For 18 crystals of two elements, the density and density of states near the Fermi level were calculated with PBEsol. The calculations were done in GPAW. The table shows the results.

| crystal | density (g/cm³) | DOS within 0.2 eV of the Fermi level (states/eV per atom) |
|---|---|---|
| FeNi (CsCl type) | 8.5 | 1.57 |
| Hf3Ta2 (P3m1) | 14.9 | 1.35 |
| YCd (CsCl type) | 6.7 | 1.13 |
| FeRu7 (Fm-3m) | 12.1 | 1.07 |
| BeCo (CsCl type) | 6.6 | 0.93 |
| Zr3Cd (Cu3Au type) | 7.6 | 0.91 |
| Ba3N (P6_3/mcm) | 4.1 | 0.78 |
| MnTe (zinc blende) | 5.0 | 0.62 |
| LiC (rock salt) | 1.6 | 0.57 |
| AlPt3 (I4/mcm) | 17.4 | 0.50 |
| NbP (Pnma) | 6.5 | 0.38 |
| TaAs (P-62m) | 10.8 | 0.37 |
| Ga5Cd (P-6m2) | 6.9 | 0.35 |
| In2Cu (Cmmm) | 8.2 | 0.35 |
| AlCu3 (P4/mmm) | 7.5 | 0.30 |
| Na3Bi2 (C2/c) | 5.4 | 0.29 |
| ZnAu (NiAs type) | 12.0 | 0.25 |
| SnC (Pnnm) | 6.7 | 0.10 |

There is no obvious pattern linking the density to the density of states near the Fermi level in these data. FeNi has a density of states near the Fermi level of 1.57 states/eV per atom. This is the highest density of states near the Fermi level in the table. SnC has the lowest density of states near the Fermi level, at 0.10 states/eV per atom. Compare Zr3Cd and AlCu3. Their density is almost the same, 7.6 g/cm³ and 7.5 g/cm³. Their density of states near the Fermi level is not, with 0.91 states/eV per atom for Zr3Cd and 0.30 states/eV per atom for AlCu3.